For 11 crystals that contain germanium, the formation energy and mean nearest-neighbour distance were calculated with PET-MAD-S 1.6 using UPET 0.3.1, and the results are collected in the table below. The mean atomic mass is derived from the formula alone and is included for reference. It should be borne in mind that calculations of this kind leave open whether each crystal can be made, as some exist only on paper.

| crystal | structure | mean atomic mass (u) | formation energy (eV/atom) | mean nearest-neighbour distance (Å) |
|---|---|---|---|---|
| Hf5GeN8 | I-4 | 76.94 | -1.4611 | 1.977 |
| BaRh2Ge2 | I4/mmm | 97.68 | -0.8427 | 2.639 |
| PtIrSiGe | Pmn2_1 | 122.00 | -0.5766 | 2.437 |
| Pd5Pt3Si7Ge | Pm | 86.66 | -0.5703 | 2.437 |
| Ba2Si3Ge | Imm2 | 71.92 | -0.4484 | 2.683 |
| Ge4Se3S | P4/mmm | 69.94 | -0.1401 | 2.765 |
| WSiGe | P4/nmm | 94.85 | -0.0787 | 2.595 |
| WSiGe | I4mm | 94.85 | -0.0625 | 2.622 |
| Si2Ge | P3m1 | 42.93 | 0.0048 | 2.376 |
| Si3Ge2C | P3m1 | 40.25 | 0.3103 | 2.145 |
| VGeSnC | Pmm2 | 63.57 | 0.4972 | 2.130 |

- There is a broad tendency for a higher formation energy to go with a lower mean atomic mass.
- Compare WSiGe (I4mm) with Ba2Si3Ge: the former has the higher formation energy, at -0.0625 eV/atom against -0.4484 eV/atom, but its mean atomic mass of 94.85 u is higher than the 71.92 u of Ba2Si3Ge.
- For PtIrSiGe, the formation energy is -0.5766 eV/atom and the mean atomic mass 122.00 u. For Pd5Pt3Si7Ge, the figures are -0.5703 eV/atom and 86.66 u, so a similar formation energy comes with a clearly different mean atomic mass.
- In terms of formation energy, the extremes are VGeSnC (0.4972 eV/atom) and Hf5GeN8 (-1.4611 eV/atom).